Calculated band gaps for crystals of space group Imma that contain silicon

Calculated band gaps for 10 crystals of space group Imma that contain silicon (PBE, the unnamed code). The mean atomic mass needs no calculation beyond the formula.

```
crystal,band gap (eV),mean atomic mass (u)
SiC2,0.00,17.4
SiO2,5.39,20.0
SiO,0.03,22.0
Si2O,0.00,24.1
Al2Si,0.00,27.3
Si,0.64,28.1
Si2Ge,0.50,42.9
Si2Ge3,0.29,54.8
Si2Sn,0.00,58.3
SiSe3,0.00,66.2
```

The mean atomic mass does not follow the band gap in any obvious way across these crystals. Averaged over the 3 crystals that contain oxygen, the band gap is 1.81 eV. The remaining crystals average 0.20 eV.